# Results for crystals with the rutile structure: density and lattice parameter c

The table lists the density and lattice parameter c of 11 crystals with the rutile structure. All values were calculated with WC in GPAW 26.7.0.

| crystal | density (g/cm³) | c (Å) |
|---|---|---|
| SiO2 | 4.182 | 2.6935 |
| GeO2 | 6.100 | 2.8944 |
| MgH2 | 1.456 | 3.0080 |
| NiF2 | 4.927 | 3.0404 |
| RuO2 | 7.175 | 3.0905 |
| IrO2 | 11.809 | 3.1545 |
| SnO2 | 6.883 | 3.2071 |
| SiS2 | 2.957 | 3.3350 |
| PbO2 | 9.383 | 3.4027 |
| SiSe2 | 4.905 | 3.5986 |
| MgCl2 | 2.433 | 3.7083 |

Of all crystals in the table, IrO2 has the highest density, at 11.809 g/cm³. The lowest density belongs to MgH2, at 1.456 g/cm³. The density does not follow the lattice parameter c in any clear way in this table. The 6 crystals that contain oxygen have a mean density of 7.589 g/cm³. For the others, the mean is 3.336 g/cm³. Along SiO2 4.182 g/cm³, GeO2 6.100 g/cm³, SnO2 6.883 g/cm³, PbO2 9.383 g/cm³, one element is replaced by the next one down its group. Each step raises the density.